# Worked example on crystals that contain oxygen: net spin moment per atom, density of states near the Fermi level and degree of spin polarisation near the Fermi level

The values in the table were not taken from experiment but calculated with revPBE in FLEUR: they gave the net spin moment per atom, density of states near the Fermi level and degree of spin polarisation near the Fermi level of 10 crystals that contain oxygen. We took the crystal structures as previously relaxed with PBEsol.

| crystal | structure | net moment per atom (μB) | DOS within 0.2 eV of the Fermi level (states/eV per atom) | degree of spin polarisation (%) |
|---|---|---|---|---|
| NbRuO4 | Cmmm | 0.07 | 0.661 | 24.77 |
| CrCdO2 | P2_1/m | 0.89 | 0.312 | 58.15 |
| La2ScRuO6 | Fm-3m | 0.10 | 0.338 | 79.90 |
| Sr2NbRuO6 | I4/m | 0.10 | 0.323 | 83.61 |
| Ce2BiO2 | I4/mmm | 0.22 | 1.896 | 89.19 |
| TiTaO4 | R-3m | 0.17 | 0.675 | 95.46 |
| TiNbO4 | R-3m | 0.17 | 0.615 | 97.50 |
| Sr2RuSnO6 | I4/m | 0.20 | 0.487 | 99.96 |
| TiAl3O6 | R3 | 0.10 | 0.425 | 100.00 |
| La2MnAlO6 | C2/m | 0.40 | 0.131 | 100.00 |

In this set, the density of states near the Fermi level ranged from 0.131 states/eV per atom for La2MnAlO6 to 1.896 states/eV per atom for Ce2BiO2. Sorting the crystals by density of states near the Fermi level left their net spin moment per atom values in no recognisable order.